## Computed gap between filled and empty levels, maximum atomic spin moment and substitution energy in manganese-doped crystals

I ran PBEsol calculations in VASP for 16 manganese-doped crystals, and the table gives the resulting gap between filled and empty levels, maximum atomic spin moment and substitution energy.

```
crystal	crystal structure	defect	gap between filled and empty levels (eV)	max. spin moment of an atom (μB)	substitution energy (eV)
Si2N2O	Cmc2_1	Mn-doped, cell of 40 atoms	0.36	2.545	4.519
ZrO2	P2_1/c	Mn-doped, cell of 24 atoms	1.74	2.734	6.495
Si6Ge5Sn	P3m1	Mn-doped, cell of 36 atoms	0.00	3.011	1.637
Ga3AlN4	Pm	Mn-doped, cell of 32 atoms	0.09	3.422	3.732
GaAlN2	P3m1	Mn-doped, cell of 48 atoms	0.00	3.436	3.689
Sc2SnPbO6	R3	Mn-doped, cell of 30 atoms	0.00	3.544	5.566
BiFeO3	R3c	Mn-doped, cell of 30 atoms	0.04	3.638	-0.931
Na3AuS2	R-3c	Mn-doped, cell of 24 atoms	0.79	3.666	1.417
GaCuSe2	I-42d	Mn-doped, −1.6% biaxial strain in the (001) plane, cell of 32 atoms	0.00	3.699	0.987
LiSiNO	Pca2_1	Mn-doped, cell of 32 atoms	0.86	3.721	4.306
NiO	R-3m	Mn-doped, cell of 28 atoms	0.40	4.001	-1.436
CdTe	zinc blende	Mn-doped, cell of 32 atoms	0.58	4.150	0.901
CdZnS2	P3m1	Mn-doped, cell of 32 atoms	1.03	4.194	0.635
Cd2TeS	P3m1	Mn-doped, +3% biaxial strain in the (0001) plane, cell of 36 atoms	0.14	4.260	0.726
MgZnO2	Cm	Mn-doped, cell of 24 atoms	0.20	4.303	0.511
ZnGa2O4	spinel	Mn-doped, cell of 28 atoms	0.56	4.357	0.503
```

The lowest substitution energy belonged to Mn-doped NiO (-1.436 eV) and the highest substitution energy to Mn-doped ZrO2 (6.495 eV). Crystals with a larger maximum atomic spin moment mostly had a lower substitution energy. One exception was Mn-doped CdTe: its maximum atomic spin moment was larger than that of Mn-doped BiFeO3 (4.150 μB against 3.638 μB), yet its substitution energy was higher (0.901 eV against -0.931 eV). The comparison of Mn-doped Sc2SnPbO6 with Mn-doped Si6Ge5Sn was one more case that did not follow the trend. The maximum atomic spin moment was larger for Mn-doped Sc2SnPbO6, at 3.544 μB compared with 3.011 μB for Mn-doped Si6Ge5Sn, yet the substitution energy of Mn-doped Sc2SnPbO6 was higher, at 5.566 eV compared with 1.637 eV. Mn-doped GaCuSe2 and Mn-doped LiSiNO had nearly the same maximum atomic spin moment (3.699 μB and 3.721 μB) but clearly different substitution energy: 0.987 eV against 4.306 eV.

The defects were neutral, and their energies were for atoms exchanged with the pure elements.